Table of formation energy, density and mean nearest-neighbour distance for crystals that contain zinc

The table lists the formation energy, density and mean nearest-neighbour distance of 9 crystals that contain zinc, as calculated with PBEsol in VASP 6.6.1.

| crystal | structure | formation energy (eV/atom) | density (g/cm³) | mean nearest-neighbour distance (Å) |
|---|---|---|---|---|
| Zn3BN3 | P4/mmm | -0.06 | 5.7 | 1.744 |
| Mg4Zn3O7 | R-3m | -2.21 | 5.1 | 2.109 |
| K4Zn3CdO6 | P1 | -1.36 | 4.3 | 2.158 |
| Zn3Cd2HgS6 | P3m1 | -0.61 | 5.1 | 2.397 |
| NaScZn4P4 | P2/m | -0.53 | 4.3 | 2.444 |
| ZnSnAs2 | Ama2 | -0.13 | 5.5 | 2.484 |
| ZnCdHg4Te3Se3 | Cm | -0.26 | 7.3 | 2.651 |
| Zn4Sb2S | P4/mmm | 0.14 | 5.8 | 2.657 |
| ZrZn4Bi2As2 | P4/mmm | -0.03 | 7.6 | 2.672 |

Of all crystals listed, Zn4Sb2S has the highest formation energy (0.14 eV/atom), while Mg4Zn3O7 has the lowest (-2.21 eV/atom). As a general tendency, the formation energy is higher where the density is higher. An exception is found in Mg4Zn3O7 and NaScZn4P4: although the density of Mg4Zn3O7 is higher (5.1 g/cm³ against 4.3 g/cm³), its formation energy is lower than that of NaScZn4P4 (-2.21 eV/atom against -0.53 eV/atom).